Below are the band gap, volume per atom and Young's modulus of 12 crystals of two elements. All values come from rev-vdW-DF2 calculations run in VASP.

```
crystal             band gap (eV)  volume per atom (Å³)  Young's modulus (GPa)
BN (rock salt)               1.22                 5.364                    749
BP (wurtzite)                1.03                11.688                    367
CoGe (P2_13)                 0.00                12.372                    197
InN (wurtzite)               0.00                15.833                    136
MgS (rock salt)              2.78                17.556                    135
CdO (rock salt)              0.00                13.342                    130
YGa3 (Cu3Au type)            0.00                19.201                     99
PtS2 (CdI2 type)             0.21                18.132                     95
AlSb (wurtzite)              0.97                29.850                     70
TiSe2 (P6_3mc)               0.00                21.878                     51
SnSe (Cmcm)                  0.23                26.780                     49
MgGa3 (Cu3Au type)           0.00                18.429                     32
```

Of the crystals in the table, BN has the highest Young's modulus, at 749 GPa, and MgGa3 has the lowest Young's modulus, at 32 GPa. Ranked by volume per atom, the crystals largely fall in the reverse order in Young's modulus, but the match is not exact. AlSb is an exception to this: its volume per atom is larger than that of MgGa3 (29.850 Å³ against 18.429 Å³), yet its Young's modulus is higher (70 GPa against 32 GPa).